# Minimum optical phonon frequency and effective electron mass for a set of crystals that contain oxygen

We report here the minimum optical phonon frequency and effective electron mass of 18 crystals that contain oxygen. Each value comes from a PBEsol calculation run in the unnamed code.

| crystal | min. optical phonon at Γ (cm⁻¹) | electron mass (mₑ) |
|---|---|---|
| SrCaSn2O6 (Fm-3m) | -220.23 | 0.21 |
| Ca3ZrHf2O9 (P4/mmm) | -172.64 | 0.51 |
| Si2Sb2O7 (Fd-3m) | -168.41 | 0.38 |
| SrMoTeO6 (P312) | -162.15 | 1.88 |
| SrZn2O3 (Cmmm) | -118.01 | 0.32 |
| Hf2Pb3O7 (I4/mmm) | -102.84 | 0.39 |
| ZnMoO4 (I4_1/a) | -76.14 | 1.02 |
| Y2Ti2O7 (Fd-3m) | 20.60 | 0.84 |
| ScAlBi2O6 (P-6m2) | 47.95 | 0.29 |
| Zn3AlInO6 (R3m) | 53.86 | 0.23 |
| YAl2InO6 (Cm) | 57.00 | 0.32 |
| Ba2TiPbO6 (Amm2) | 75.84 | 0.58 |
| ScGaIn2O6 (P-6m2) | 76.83 | 0.24 |
| BiFeO3 (R3c) | 89.72 | 3.88 |
| La2MnCdO6 (R-3) | 92.94 | 1.77 |
| ThZr2O6 (C2/m) | 107.55 | 1.49 |
| SrZnSn2O6 (R3) | 120.94 | 0.23 |
| NaLiAl2O4 (C2/m) | 178.41 | 0.44 |

The effective electron mass does not follow the minimum optical phonon frequency in any evident way for this set of crystals. The minimum optical phonon frequency ranges from -220.23 cm⁻¹ for SrCaSn2O6 to 178.41 cm⁻¹ for NaLiAl2O4. When reading the phonon table, treat each negative frequency as an imaginary one. A structure with an imaginary frequency is not stable in this form.